Below are 8 point defects in crystals that contain selenium with their maximum gap near the Fermi level and maximum atomic spin moment, calculated with TPSS using VASP. The structures come from an earlier relaxation with r2SCAN.

```
crystal	crystal structure	defect	max. gap near the Fermi level (eV)	max. spin moment of an atom (μB)
MgSe	wurtzite	Mg vacancy, cell of 35 atoms	2.63	0.25
Mg4ZnHgSe2S4	Cm	Bi-doped, cell of 24 atoms	0.53	0.34
BiSeI	Pnma	Te-doped, cell of 24 atoms	0.94	0.38
TaCu3Se4	P-43m	Ta vacancy, cell of 31 atoms	1.14	0.11
Mg2SeS	P3m1	As-doped, cell of 32 atoms	2.03	0.31
Na2MgSe2	Ibam	As-doped, cell of 30 atoms	1.44	0.32
Na2SeO4	Fddd	Se vacancy, cell of 27 atoms	2.12	1.22
Al2Se3	R3	Sb-doped, cell of 40 atoms	1.43	0.07
```

The largest maximum gap near the Fermi level belongs to the Mg vacancy in MgSe (2.63 eV), the smallest maximum gap near the Fermi level to Bi-doped Mg4ZnHgSe2S4 (0.53 eV). Knowing the maximum atomic spin moment of a crystal in this table says little about its maximum gap near the Fermi level.